# Crystals of space group P4/mmm: mean nearest-neighbour distance and net spin moment per atom

For 11 crystals of space group P4/mmm, the table gives the mean nearest-neighbour distance and net spin moment per atom as calculated with PBEsol in VASP. The formula fixes the mean atomic mass, so no calculation enters it.

| crystal | mean nearest-neighbour distance (Å) | net moment per atom (μB) | mean atomic mass (u) |
|---|---|---|---|
| LiGdAg2 | 2.99 | 1.843 | 94.98 |
| Mn2Pd5Pt | 2.72 | 1.073 | 104.63 |
| Mn2PdRu | 2.59 | 0.000 | 79.34 |
| TiTaCo2 | 2.59 | 0.000 | 86.67 |
| Mn3Zn4Cr | 2.56 | 1.430 | 59.79 |
| Al2CoRh | 2.49 | 0.043 | 53.95 |
| MnCo3Pt2 | 2.49 | 1.126 | 103.65 |
| Mn5Co4Pt | 2.47 | 2.093 | 70.55 |
| CoNi3 | 2.40 | 0.881 | 58.75 |
| Ba2MnCdO4 | 2.22 | 0.000 | 63.25 |
| Ce2AlBiO6 | 2.11 | 0.236 | 61.22 |

The mean atomic mass does not follow the net spin moment per atom in any clear way across these crystals.